### Mean nearest-neighbour distance, formation energy and density of crystals that contain arsenic

Below are 15 crystals that contain arsenic with their mean nearest-neighbour distance, formation energy and density, all computed at the PBE+D3 level using CP2K 2026.2.

```
crystal,structure,mean nearest-neighbour distance (Å),formation energy (eV/atom),density (g/cm³)
AlInAsN,Pmm2,2.133,-0.3009,5.154
AsHSe3,R-3,2.196,0.2388,5.675
Ga2BSbAs2,Cm,2.274,-0.0225,5.393
Cu3AsP2Cl2,Fmm2,2.291,-0.1099,4.117
In4B4Sb5As3,Pmm2,2.399,0.3299,5.753
Al5InAs2P4,Cm,2.410,-0.5247,3.254
GaInAsP,Pmc2_1,2.451,-0.3180,4.884
Ga4SbAs3,Amm2,2.503,-0.2944,5.189
Ga2InSbAs2,Cm,2.543,-0.2575,5.332
AlIn3As3P,P3m1,2.550,-0.2968,4.847
GaIn3As4,P-43m,2.570,-0.2684,5.341
In2AsP,Cm,2.592,-0.2269,5.060
Li2Ag2Sn2SbAs3,Fmm2,2.652,-0.1602,5.612
Al2In4Sb3As3,Pmm2,2.658,-0.2048,5.040
SrPbAsI,Pmm2,2.952,-0.7297,4.452
```

On the whole, entries whose density is higher also show a higher formation energy. AlInAsN runs against this trend: its density is higher than that of Cu3AsP2Cl2 (5.154 g/cm³ against 4.117 g/cm³), yet its formation energy, at -0.3009 eV/atom, is lower than the -0.1099 eV/atom of Cu3AsP2Cl2. Here too the tendency fails, for Ga4SbAs3 and Al2In4Sb3As3. Ga4SbAs3 has the higher density (5.189 g/cm³ against 5.040 g/cm³), and still its formation energy is lower (-0.2944 eV/atom against -0.2048 eV/atom for Al2In4Sb3As3).